## Computed volume per atom, maximum atomic spin moment, density of states near the Fermi level and density for crystals of four elements

For 8 crystals of four elements, we calculated the volume per atom, maximum atomic spin moment, density of states near the Fermi level and density with PBE in VASP, and the results are collected in the table below.

```
crystal    structure  volume per atom (Å³)  max. spin moment of an atom (μB)  DOS within 0.2 eV of the Fermi level (states/eV per atom)  density (g/cm³)
MnZn2CdO4         Pm                 13.71                             4.249                                                       0.12             5.48
CsLuMn2O6      P-6m2                 13.12                             2.664                                                       0.13             6.50
Y2MnAlO6         R-3                 10.94                             3.582                                                       0.39             5.40
CoPbSO          Cmcm                 17.89                             2.356                                                       0.49             7.29
Fe2NiPdB2       Fmm2                  9.82                             2.116                                                       0.70             8.41
Mn6AlGaC2     P4/mmm                 11.02                             1.708                                                       0.77             6.78
Mn2FeSiC      P4/mmm                 10.40                             1.089                                                       0.81             6.57
Mn6FeIrN2      Fm-3m                 10.49                             2.807                                                       1.25             9.59
```

Among the crystals listed, the highest density of states near the Fermi level is found for Mn6FeIrN2, at 1.25 states/eV per atom, while MnZn2CdO4 has the lowest, at 0.12 states/eV per atom. Crystals with a higher density tend to have a higher density of states near the Fermi level as well. One departure from this trend involves CoPbSO and Mn2FeSiC: although the density of CoPbSO is higher (7.29 g/cm³ versus 6.57 g/cm³), its density of states near the Fermi level, 0.49 states/eV per atom, is lower than that of Mn2FeSiC, 0.81 states/eV per atom.